This table collects calculated values of ionisation energy and electron affinity for 18 sheets that contain antimony. The calculations used PBE0@PBE as implemented in GPAW. Before these calculations, the structures were relaxed with PBE.

```
crystal      ionisation energy (eV)  electron affinity (eV)
SbI3                            7.0                   3.515
BiSbI6                          7.1                   3.524
Sb2Te3                          5.5                   3.729
BiSb3Te6                        5.7                   3.977
BiSb5Te9                        5.6                   4.009
BiSbTe3                         5.8                   4.070
BiSbTe2Se                       5.8                   4.100
MgSbS3                          7.3                   4.237
Sb2TeSe2                        6.1                   4.306
BiSb3Te2Se4                     6.3                   4.358
BiSbTeSe2                       6.3                   4.389
Bi3SbTe2Se4                     6.4                   4.397
GaBi2SbTe6                      5.6                   4.450
BiSb3Se6                        6.2                   4.572
BiSb5Se9                        6.1                   4.599
BiSbSe3                         6.3                   4.621
Sb2SeS2                         6.6                   4.748
BiSbS3                          6.6                   4.818
```

Among these crystals, MgSbS3 reaches the highest ionisation energy. The crystal with the lowest ionisation energy is Sb2Te3. No clear trend links the electron affinity to the ionisation energy here. Averaged over the 10 crystals that contain tellurium, the ionisation energy is 5.9 eV. For the remaining crystals the mean is 6.6 eV.